**Table: effective hole mass, maximum zone-centre phonon frequency without LO shift, Poisson's ratio and elastic constant C12 of crystals that contain antimony**

The table below gives the effective hole mass, maximum zone-centre phonon frequency without LO shift, Poisson's ratio and elastic constant C12 of 7 crystals that contain antimony, all calculated with PBEsol in VASP.

```
crystal     structure  hole mass (mₑ)  max. phonon at Γ, no LO shift (cm⁻¹)  Poisson's ratio  C12 (GPa)
CaSb2O6         P-31m            3.25                                647.68             0.28      115.2
ScSbO4       I4_1/amd            1.66                                825.62             0.39       88.2
B6Sb             R-3m            0.52                                980.82             0.18      117.4
Na2Be2SbAs      P-6m2            0.31                                618.42             0.21       36.5
LiSbTe2         P-3m1            0.27                                251.85             0.25       24.3
B2SbAs            R3m            0.22                                674.14             0.17       51.9
Al4GaSb5          R3m            0.13                                325.81             0.27       34.2
```

There is a general tendency for the maximum zone-centre phonon frequency without LO shift to be higher where the elastic constant C12 is higher. The trend breaks down for CaSb2O6 and ScSbO4. Although CaSb2O6 has the higher elastic constant C12 of the two (115.2 GPa and 88.2 GPa), its maximum zone-centre phonon frequency without LO shift is lower than that of ScSbO4 (647.68 cm⁻¹ and 825.62 cm⁻¹). The elastic constant C12 hardly differs between CaSb2O6 (115.2 GPa) and B6Sb (117.4 GPa), whereas the maximum zone-centre phonon frequency without LO shift does: 647.68 cm⁻¹ for CaSb2O6, 980.82 cm⁻¹ for B6Sb. B6Sb has the highest elastic constant C12 in the table, at 117.4 GPa, and LiSbTe2 the lowest, at 24.3 GPa.